**Distance to the site's neighbours and change in volume per atom across a set of point defects in crystals that contain carbon**

The entries of the following table give the distance to the site's neighbours and change in volume per atom of 19 point defects in crystals that contain carbon, as computed with MACE-MPA-0 in MACE.

```
crystal     crystal structure                      defect  mean distance to neighbours (Å)  change in volume (%)
La3InC                  Pm-3m                       25% S                           2.7884                  5.01
Zr2CS                P6_3/mmc                    12.5% Cl                           2.7660                  0.45
Si2GeSnC2                P3m1  Sb-doped, cell of 54 atoms                           2.5679                  1.06
Hf2CrCN2                 P3m1                    12.5% Pb                           2.3968                  2.77
Hf2Ti3C2N3             I4/mmm                       10% P                           2.3856                  1.75
Hf3C2N                 I4/mmm  Zr-doped, cell of 30 atoms                           2.3249                  0.42
HfTa2NbC4                Cmmm                      25% Zr                           2.3156                  1.90
TaNbCN                   P3m1                     11.1% O                           2.3030                  0.36
Zr2CN                    R-3m  Nb-doped, cell of 28 atoms                           2.2943                 -0.86
TiNbC2                   R-3m   B-doped, cell of 28 atoms                           2.2612                  0.77
TiTa7C8                  Pmmm                     7.14% W                           2.2217                 -0.30
TiWCN                    P3m1                      25% Ta                           2.2089                  1.51
TaSiC2                   P3m1  Nb-doped, cell of 32 atoms                           2.1216                  0.28
Ti5CN4                   I4/m                      20% Mn                           2.0861                 -3.20
Si5Ge2C3                   Cm                     16.7% B                           1.9947                  0.84
SiC2                     P3m1                    6.25% Ga                           1.8905                  5.43
GeC7                    P-43m  Si-doped, cell of 64 atoms                           1.7476                 -0.48
CaCO3                    R-3c                      25% Al                           1.6937                  6.60
CdCO3                    R-3c                       25% B                           1.3717                  0.57
```

At 2.7884 Å, the distance to the site's neighbours of La3InC with 25% S is largest among these crystals, and at 1.3717 Å, that of CdCO3 with 25% B is smallest. Within this set, the distance to the site's neighbours of a crystal gives little indication of its change in volume per atom. For La3InC with 25% S and Zr2CS with 12.5% Cl, the distance to the site's neighbours takes almost the same value (2.7884 Å and 2.7660 Å), whereas the change in volume per atom clearly does not (5.01 % and 0.45 %).